**Crystals that contain antimony and their computed bulk modulus and estimated Vickers hardness**

We computed bulk modulus and estimated Vickers hardness with PET-MAD-S 1.6 in UPET for 7 crystals that contain antimony, and the table gives the results.

| crystal | structure | bulk modulus (GPa) | estimated Vickers hardness (GPa) |
|---|---|---|---|
| In4SbP3 | P-43m | 58.51 | 4.0 |
| InB2Sb3 | Imm2 | 73.97 | 7.0 |
| Al5GaSb2As4 | Pmm2 | 60.55 | 5.3 |
| Al5InSb6 | Pmm2 | 49.36 | 3.8 |
| Al3InSb2P2 | Fmm2 | 60.65 | 4.7 |
| In10SbAs6P3 | P1 | 56.67 | 3.8 |
| In6SbAs3P2 | Cm | 56.54 | 3.9 |

If we split the table, the 4 crystals that contain phosphorus average 4.1 GPa in estimated Vickers hardness, the remaining ones 5.4 GPa. On the whole, the estimated Vickers hardness follows the bulk modulus: a crystal with a higher bulk modulus usually has a higher estimated Vickers hardness. Look at Al3InSb2P2 and Al5GaSb2As4 to see that the rule is not strict: Al3InSb2P2 has a higher bulk modulus (60.65 GPa against 60.55 GPa), but a lower estimated Vickers hardness (4.7 GPa against 5.3 GPa).